### Crystals of four elements: Debye temperature and density

Below are 17 crystals of four elements with their Debye temperature and density. All values were calculated with PET-OMat-S using UPET.

<table>
<tr><th>crystal</th><th>structure</th><th>elastic Debye temperature (K)</th><th>density (g/cm³)</th></tr>
<tr><td>LiInPtPb</td><td>F-43m</td><td>122.37</td><td>10.898</td></tr>
<tr><td>Ag2Bi2SeS3</td><td>R-3m</td><td>167.36</td><td>7.199</td></tr>
<tr><td>In4NiAg6Au</td><td>Cm</td><td>169.18</td><td>10.042</td></tr>
<tr><td>GaCuHg2Te4</td><td>I-4</td><td>169.38</td><td>6.729</td></tr>
<tr><td>SnPb2Te2Se</td><td>P-3m1</td><td>172.03</td><td>7.323</td></tr>
<tr><td>Sn8Te4SeS3</td><td>R-3m</td><td>206.64</td><td>5.834</td></tr>
<tr><td>Ga2In2As3P</td><td>Pmm2</td><td>279.10</td><td>5.016</td></tr>
<tr><td>NiCuRh4S8</td><td>F-43m</td><td>300.40</td><td>5.593</td></tr>
<tr><td>MnPtSiGe</td><td>P2_1</td><td>314.98</td><td>10.290</td></tr>
<tr><td>Fe4Ni2PdPt</td><td>Pmm2</td><td>375.44</td><td>10.569</td></tr>
<tr><td>Fe2RuBiO6</td><td>R3</td><td>378.87</td><td>7.184</td></tr>
<tr><td>Zn6WTeN8</td><td>Pm</td><td>445.27</td><td>6.612</td></tr>
<tr><td>TiNb3Al4Ru8</td><td>R-3m</td><td>470.24</td><td>8.781</td></tr>
<tr><td>ZrHf2WO8</td><td>P-4m2</td><td>474.13</td><td>9.493</td></tr>
<tr><td>LaAlFe2O6</td><td>R3</td><td>516.50</td><td>5.415</td></tr>
<tr><td>Ta3NbW2C6</td><td>P-62m</td><td>527.49</td><td>13.231</td></tr>
<tr><td>WMoP2O10</td><td>P4mm</td><td>541.48</td><td>4.924</td></tr>
</table>

Knowing the density of a crystal in this table says little about its Debye temperature. The highest Debye temperature in the table belongs to WMoP2O10 (541.48 K), the lowest to LiInPtPb (122.37 K). Nearly equal density does not mean nearly equal Debye temperature. For GaCuHg2Te4 and Zn6WTeN8 the density is 6.729 g/cm³ and 6.612 g/cm³, the Debye temperature 169.38 K and 445.27 K. The 4 crystals that contain tungsten have a mean Debye temperature of 497.09 K, the others one of 280.19 K.